This table holds the degree of spin polarisation near the Fermi level and maximum atomic spin moment that I calculated for 12 crystals that contain lead. The calculations were done with PBE in GPAW 26.7.0.

```
crystal              degree of spin polarisation (%)  max. spin moment of an atom (μB)
Ti3Pb3S2O2 (C2)                                 0.56                             0.508
LaOs3Pb2 (P6/mmm)                               4.22                             0.143
Ru6GePb (P-6m2)                                 6.37                             0.515
CaTiBePb2 (P4/nmm)                             15.33                             0.857
Ba2RuPbO6 (C2/m)                               19.42                             1.208
VPbSbN (P3m1)                                  20.59                             1.241
LaRu3Pb2 (P6/mmm)                              23.11                             0.404
FePbCO2 (P4/mmm)                               35.62                             2.162
SrCrPbBiSe6 (F-43m)                            44.37                             2.431
TaFePb2O6 (Pmm2)                               56.60                             3.661
VCo2Pb (Heusler)                               90.35                             1.023
RuSnPb2O6 (I4/m)                               95.00                             1.345
```

Sorting by maximum atomic spin moment shows a tendency: the crystals with a larger maximum atomic spin moment mostly have a higher degree of spin polarisation near the Fermi level. An exception is CaTiBePb2: its maximum atomic spin moment (0.857 μB) is larger than that of LaRu3Pb2 (0.404 μB), yet its degree of spin polarisation near the Fermi level (15.33 %) is lower than that of LaRu3Pb2 (23.11 %). I record a further deviation for FePbCO2 relative to VCo2Pb: the maximum atomic spin moment of FePbCO2 (2.162 μB) is larger than that of VCo2Pb (1.023 μB), whereas the degree of spin polarisation near the Fermi level of FePbCO2 (35.62 %) is lower than that of VCo2Pb (90.35 %). The largest value of maximum atomic spin moment in this set, 3.661 μB, is that of TaFePb2O6. The smallest, 0.143 μB, is that of LaOs3Pb2.